Density and mean nearest-neighbour distance of crystals of space group P6/mmm

I ran 17 crystals of space group P6/mmm through the chgnet package at the CHGNet 0.3.0 level. The table gives their density and mean nearest-neighbour distance. The mean atomic mass isn't a calculated result. It follows from the formula.

| crystal | density (g/cm³) | mean nearest-neighbour distance (Å) | mean atomic mass (u) |
|---|---|---|---|
| CuC6 | 3.524 | 1.5776 | 19.37 |
| TiB2 | 4.496 | 1.9610 | 23.16 |
| ZrP2 | 5.309 | 2.5537 | 51.06 |
| Zr4Al3 | 5.331 | 2.8154 | 63.69 |
| MnB2 | 5.640 | 1.9076 | 25.52 |
| ZrB2 | 6.051 | 2.0735 | 37.61 |
| BaSn5 | 6.184 | 3.3191 | 121.81 |
| LaGa2 | 6.485 | 2.8016 | 92.79 |
| ScNi5 | 7.328 | 2.4384 | 56.40 |
| FeGe | 7.402 | 2.4554 | 64.24 |
| MgMn6Sn6 | 7.657 | 2.7570 | 82.01 |
| LaCu5 | 8.020 | 2.6044 | 76.11 |
| BaZrNi10 | 8.111 | 2.4810 | 67.96 |
| LaCo5 | 8.274 | 2.5339 | 72.26 |
| BaPd5 | 9.219 | 2.8248 | 111.57 |
| LuRh3B2 | 10.648 | 2.3480 | 84.22 |
| HfB2 | 11.094 | 2.0503 | 66.70 |

The mean nearest-neighbour distance ranges from 1.5776 Å for CuC6 to 3.3191 Å for BaSn5. Crystals with a higher mean atomic mass mostly have a larger mean nearest-neighbour distance as well. It's a tendency, not a rule. The trend breaks for LuRh3B2 and Zr4Al3. Their mean atomic masses are 84.22 u and 63.69 u, their mean nearest-neighbour distances 2.3480 Å and 2.8154 Å. So LuRh3B2 has the higher mean atomic mass but a smaller mean nearest-neighbour distance. Likewise for HfB2 and ZrP2. For HfB2 the mean atomic mass is 66.70 u, for ZrP2 it is 51.06 u. So HfB2 has the higher mean atomic mass. But the mean nearest-neighbour distance of HfB2 (2.0503 Å) is smaller than that of ZrP2 (2.5537 Å). The series TiB2 1.9610 Å, ZrB2 2.0735 Å, HfB2 2.0503 Å changes just one element, down a group. Here the mean nearest-neighbour distance neither rises nor falls steadily.